The values in this table are calculated ionisation energy, band gap and electron affinity for 7 films with (001) faces, obtained with PBEsol as implemented in VASP 6.6.1. Structures used here come from an earlier relaxation with PBE.

\begin{tabular}{lrrrrr}
\hline
crystal & crystal structure & film & ionisation energy (eV) & band gap (eV) & electron affinity (eV) \\
\hline
KBr(001) & rock salt & 6.7 Å & 5.99 & 4.3 & 1.7 \\
ZrO2(001) & P2\_1/c & 5.3 Å & 7.09 & 3.9 & 3.2 \\
Si3Ge(001) & P2/m & 6.8 Å, H-capped & 4.61 & 1.0 & 3.6 \\
CaMoO4(001) & I4\_1/a & 5.8 Å & 7.47 & 3.6 & 3.9 \\
AgCl(001) & rock salt & 16.8 Å & 5.59 & 0.9 & 4.7 \\
Si2SnO6(001) & C2/c & 10.2 Å & 7.31 & 1.4 & 5.9 \\
GeO2(001) & P4\_2/mnm & 7.3 Å & 7.08 & 0.4 & 6.7 \\
\hline
\end{tabular}

KBr(001) has the largest band gap, 4.3 eV, while GeO2(001) has the smallest, 0.4 eV. Across the table, the band gap tends to be smaller in crystals whose electron affinity is larger. CaMoO4(001) and Si3Ge(001) go against this tendency. The electron affinity of CaMoO4(001) is larger (3.9 eV against 3.6 eV), yet its band gap is larger: 3.6 eV against 1.0 eV.